The table below lists band gaps for 8 crystals that contain selenium, calculated with LDA in PySCF 2.15.1. The structures used were those relaxed previously with PBE, a separate method. Mean atomic masses follow from the formulas alone and are not part of the computed results.

```
crystal     structure  band gap (eV)  mean atomic mass (u)
CaSe        rock salt           1.97                  59.5
SnSeS            Imma           0.28                  76.6
Cd4Te2SeS        P3m1           0.00                 102.0
Cd4Se3S         P-43m           0.31                  89.8
SnSe2           Fd-3m           0.22                  92.2
TaPbSe2         P-6m2           0.00                 136.5
Sc3GaTe5Se         Pm           0.00                  92.2
HgPb2Se3        P-3m1           0.00                 142.0
```

The data indicate that a lower mean atomic mass is usually found alongside a larger band gap. One departure from this concerns Cd4Se3S and SnSeS. Although the band gap of Cd4Se3S is larger, at 0.31 eV against 0.28 eV, its mean atomic mass is higher, at 89.8 u against 76.6 u.

As a rule, LDA gives band gaps below the measured ones.